Mean nearest-neighbour distance, band gap, surface energy and ionisation energy of films with (100) faces that contain oxygen: calculated values

Calculated values of the mean nearest-neighbour distance, band gap, surface energy and ionisation energy are reported here for 8 films with (100) faces that contain oxygen. All calculations were carried out in SIESTA 5.4.2 at the PBEsol level.

| crystal | crystal structure | film | mean nearest-neighbour distance (Å) | band gap (eV) | surface energy (J/m²) | ionisation energy (eV) |
|---|---|---|---|---|---|---|
| CsCuO(100) | Cmcm | 11.8 Å | 2.179 | 1.1 | 0.3 | 2.050 |
| SnO2(100) | Pbcn | 7.2 Å | 2.036 | 1.1 | 1.8 | 7.770 |
| TiO2(100) | P4_2/mnm | 4.6 Å | 1.818 | 3.3 | 0.8 | 7.886 |
| ZrHfO4(100) | I-4m2 | 6.0 Å | 1.983 | 3.5 | 1.1 | 6.354 |
| ZrO2(100) | P4_2/mnm | 12.3 Å | 2.034 | 3.6 | 1.3 | 7.406 |
| HfO2(100) | I4_1/amd | 8.0 Å | 1.982 | 4.1 | 1.1 | 6.654 |
| YClO(100) | P4/nmm | 9.8 Å | 2.415 | 4.5 | 0.9 | 5.709 |
| SiO2(100) | rutile | 4.2 Å | 1.708 | 4.5 | 1.5 | 8.840 |

Where the ionisation energy is higher, the mean nearest-neighbour distance is mostly smaller. An exception is found in SnO2(100) and ZrHfO4(100): the ionisation energy of SnO2(100) is higher (7.770 eV against 6.354 eV), yet its mean nearest-neighbour distance is larger (2.036 Å against 1.983 Å). For YClO(100) a mean nearest-neighbour distance of 2.415 Å was obtained, the largest in the set, and for SiO2(100) one of 1.708 Å, the smallest.